Here the calculated net spin moment per atom, density of states near the Fermi level and degree of spin polarisation near the Fermi level are shown for 11 crystals of space group P4/nmm. The values come from PBE calculations carried out in FLEUR.

```
crystal,net moment per atom (μB),DOS within 0.2 eV of the Fermi level (states/eV per atom),degree of spin polarisation (%)
MnGaGe,0.65,0.6,15
LaCoPO,0.13,0.3,20
VMnP,0.36,0.8,28
FeNi,1.54,0.9,42
Mn2As,1.67,0.5,46
NiCu,0.21,1.1,61
CoCu,0.79,0.8,63
NiPd,0.48,1.4,65
CeAsS,0.22,1.8,82
SmZnSi,2.00,2.6,96
PrSbTe,0.66,4.4,97
```

- As a general tendency, the degree of spin polarisation near the Fermi level and the density of states near the Fermi level rise together: crystals whose degree of spin polarisation near the Fermi level is higher usually have a higher density of states near the Fermi level.
- This does not hold for Mn2As and VMnP. Although Mn2As has the higher degree of spin polarisation near the Fermi level of the two (46 % against 28 %), its density of states near the Fermi level is lower, at 0.5 states/eV per atom against 0.8 states/eV per atom.
- Among the crystals, 3 contain manganese. Their mean density of states near the Fermi level is 0.6 states/eV per atom, compared with 1.7 states/eV per atom for the remaining ones.
- Of the crystals in the table, PrSbTe has the highest density of states near the Fermi level, at 4.4 states/eV per atom, and LaCoPO has the lowest, at 0.3 states/eV per atom.
- Compare SmZnSi and PrSbTe: the degree of spin polarisation near the Fermi level is nearly equal (96 % and 97 %), yet the density of states near the Fermi level differs clearly (2.6 states/eV per atom and 4.4 states/eV per atom).